**Crystals of space group P4/mmm: computed minimum direct gap and effective hole mass**

The table lists minimum direct gap and effective hole mass for 6 crystals of space group P4/mmm, calculated at the rSCAN level with VASP. Structures used here come from an earlier relaxation with PBEsol. The mean atomic mass is not a calculated result but follows from the formula.

| crystal | minimum direct gap (eV) | hole mass (mₑ) | mean atomic mass (u) |
|---|---|---|---|
| Ba3HfSn2O9 | 2.6 | 1.80 | 64.8 |
| Ba2ZrSnO6 | 3.2 | 1.26 | 58.1 |
| Ag4Cl3F | 2.5 | 0.68 | 69.6 |
| TiSnPb2O6 | 2.2 | 0.50 | 67.7 |
| HfTiPb2O6 | 2.0 | 0.46 | 73.7 |
| Sc2AlInN4 | 1.3 | 0.34 | 36.0 |

A larger effective hole mass generally goes with a larger minimum direct gap across these crystals. Compare Ba3HfSn2O9 with Ba2ZrSnO6: the effective hole mass is 1.80 mₑ against 1.26 mₑ, while the minimum direct gap is 2.6 eV against 3.2 eV, so the minimum direct gap of Ba3HfSn2O9 is smaller despite its larger effective hole mass.